**Formation energy, minimum direct gap and volume per atom of crystals that contain antimony**

For 9 crystals that contain antimony, the formation energy, minimum direct gap and volume per atom were calculated with r2SCAN using VASP 6.6.1, and the results are collected in the table. Whether all of these crystals can be made was not settled by these calculations. Some of them exist only on paper.

```
crystal     structure  formation energy (eV/atom)  minimum direct gap (eV)  volume per atom (Å³)
TaSbO5           I4mm                       -2.09                    2.587                  18.4
Nb2SbAsO10         Pm                       -2.02                    0.697                  13.0
Sb2O3            Pccn                       -1.47                    2.503                  16.8
NaMgSb         P4/nmm                       -0.66                    1.627                  27.4
Al5SbAsP3         R3m                       -0.57                    1.097                  22.6
CuSbS2           Pnma                       -0.33                    0.976                  20.9
Al2GaSb2As       Imm2                       -0.32                    0.924                  27.1
Al3Ga2Sb5        Imm2                       -0.24                    1.225                  29.3
Al2In3Sb5        Imm2                       -0.24                    0.687                  32.8
```

On the whole, the volume per atom was larger where the formation energy was higher, although the tendency was not strict. Against this tendency, CuSbS2 had a higher formation energy than NaMgSb (-0.33 eV/atom against -0.66 eV/atom) but a volume per atom that was smaller (20.9 Å³ against 27.4 Å³). The largest volume per atom in the table was found for Al2In3Sb5 (32.8 Å³), the smallest volume per atom for Nb2SbAsO10 (13.0 Å³).